**Band gap and density of crystals of three elements**

For 12 crystals of three elements, we compute the band gap and density with r2SCAN+rVV10, using VASP, and collect the results in the table below.

| crystal | structure | band gap (eV) | density (g/cm³) |
|---|---|---|---|
| NbWMo2 | P4/mmm | 0.000 | 12.037 |
| HfTiN2 | P4/mmm | 0.000 | 9.974 |
| GeSnPb2 | P-4m2 | 0.000 | 7.207 |
| MoSnSe4 | P-6m2 | 0.000 | 6.343 |
| Na2CdPb | F-43m | 0.000 | 6.150 |
| Sn8TeSe7 | Cm | 0.806 | 6.033 |
| ZnCdTe2 | P-3m1 | 0.600 | 5.811 |
| Zr3TiO8 | I-42m | 3.833 | 5.649 |
| In3As2P | I-4m2 | 0.406 | 5.333 |
| MgCdTe2 | R3m | 1.835 | 4.781 |
| Al2GaAs3 | P3m1 | 1.613 | 4.251 |
| NiH2O2 | P-3m1 | 2.544 | 4.140 |

As a rule, the table shows a lower density for crystals whose band gap is larger. Zr3TiO8 does not follow this trend. Its band gap is larger than that of Al2GaAs3 (3.833 eV against 1.613 eV), but its density is higher (5.649 g/cm³ against 4.251 g/cm³).